The following table gives the electron affinity, minimum direct gap and ionisation energy of 6 films with (110) faces, as calculated with PBE+D4 in VASP. The crystal structures had been relaxed beforehand with PBE.

| crystal | crystal structure | film | electron affinity (eV) | minimum direct gap (eV) | ionisation energy (eV) |
|---|---|---|---|---|---|
| AlAs(110) | zinc blende | 8.1 Å | 4.200 | 1.7 | 5.4 |
| GaAs(110) | zinc blende | 16.3 Å | 4.208 | 0.7 | 4.9 |
| BaSe(110) | rock salt | 18.9 Å | 2.237 | 1.7 | 3.9 |
| KCl(110) | CsCl type | 13.6 Å | 1.330 | 4.2 | 5.6 |
| KI(110) | CsCl type | 12.3 Å | 1.998 | 3.0 | 5.0 |
| BaSrO2(110) | P4/mmm | 10.9 Å | 1.117 | 1.9 | 3.0 |

Of the crystals in the table, KCl(110) had the largest minimum direct gap, at 4.2 eV, and GaAs(110) the smallest, at 0.7 eV. In most cases, a larger electron affinity was accompanied by a smaller minimum direct gap. An exception to this tendency was KCl(110): its electron affinity was larger than that of BaSrO2(110) (1.330 eV against 1.117 eV), yet its minimum direct gap was larger (4.2 eV against 1.9 eV).